r2SCAN calculations in the unnamed plane-wave code gave the band gap, lattice parameter a and density listed here for 10 crystals of space group P-4m2 that contain sulfur.

| crystal | band gap (eV) | a (Å) | density (g/cm³) |
|---|---|---|---|
| Hf2SiGeS2 | 0.000 | 3.569 | 8.5 |
| ZnCuS2 | 0.000 | 3.693 | 4.4 |
| Zn3HgS4 | 1.564 | 3.880 | 5.2 |
| CdZnS2 | 1.927 | 3.955 | 4.5 |
| ZnPbS2 | 0.902 | 4.060 | 5.3 |
| MgCdS2 | 2.633 | 4.087 | 3.5 |
| CdHgS2 | 0.621 | 4.181 | 6.1 |
| ZnHgTeS | 0.293 | 4.229 | 6.5 |
| ZrTiS4 | 0.482 | 4.311 | 3.8 |
| ZrHfS4 | 1.189 | 4.389 | 5.3 |

The lattice parameter a says little about the band gap in this set of crystals. ZnPbS2 (4.060 Å) and MgCdS2 (4.087 Å) hardly differ in lattice parameter a, but their band gap is 0.902 eV and 2.633 eV.